Calculation setup: LDA, code Quantum ESPRESSO 7.5. The table gives band gaps for 10 crystals of space group P1 that contain oxygen. Geometries come from an earlier relaxation with PBEsol. The mean atomic mass is not a calculated result. It follows directly from the formula.

```
crystal	mean atomic mass (u)	band gap (eV)
Li2SnS2O	35.45	1.467
SiGe2PbN4O2	46.86	1.521
Y2TaNbO8	48.30	2.697
Si2GeSnO8	31.29	3.091
La3Y3TaNbO14	53.70	3.145
ScAl4Ga2InO12	29.96	3.166
YScTa2O8	51.98	3.236
ZrHf2SnO8	57.91	3.313
Zr7HfO16	44.71	3.535
BPO4	17.63	5.481
```

Of all entries, BPO4 has the largest band gap, at 5.481 eV. Li2SnS2O has the smallest, at 1.467 eV. There is no discernible trend of band gap with mean atomic mass among these entries.